Using MACE-MPA-0 in MACE, the volume per atom and density were calculated for 17 crystals of space group R-3m, and these values make up the table below. The mean atomic mass is included for comparison, and it is obtained from the chemical formula rather than from the calculations.

```
crystal     mean atomic mass (u)  volume per atom (Å³)  density (g/cm³)
Hf3Sb2                     155.8                 24.17           10.702
Au3Pd3Sb2                  144.2                 18.72           12.792
CuIr                       127.9                 13.38           15.867
Hf8C5                      114.5                 15.20           12.504
Hf2PC                      100.0                 15.03           11.050
Zr2Co3Os                    91.6                 14.66           10.376
InCuSe2                     84.1                 20.79            6.716
Fe4Pt                       83.7                 12.89           10.782
TaVC2                       64.0                 10.14           10.481
ZnNi                        62.0                 12.19            8.449
Mn2GaCo4Ge                  61.0                 11.82            8.572
Zr3Hf2O10                   52.7                 11.22            7.803
Al3Ag                       47.2                 16.68            4.699
ZrCuN2                      45.7                 11.00            6.898
AlInCu2O4                   41.6                 12.27            5.630
MgZrN2                      35.9                 11.67            5.107
Li4ICl3                     32.6                 19.75            2.744
```

The density ranges from 2.744 g/cm³ for Li4ICl3, which has the lowest density, up to 15.867 g/cm³ for CuIr, which has the highest density. The density and the mean atomic mass appear to be linked, since a higher density generally comes with a higher mean atomic mass in this set. An example that breaks the trend is Mn2GaCo4Ge, whose density of 8.572 g/cm³ is higher than the 6.716 g/cm³ of InCuSe2, but whose mean atomic mass of 61.0 u is lower than the 84.1 u of InCuSe2. For InCuSe2 the volume per atom is 20.79 Å³, while for Mn2GaCo4Ge it is 11.82 Å³. Because density is obtained by dividing the mean atomic mass by the volume per atom, this larger volume is why InCuSe2 is the less dense crystal, even though its atoms are heavier.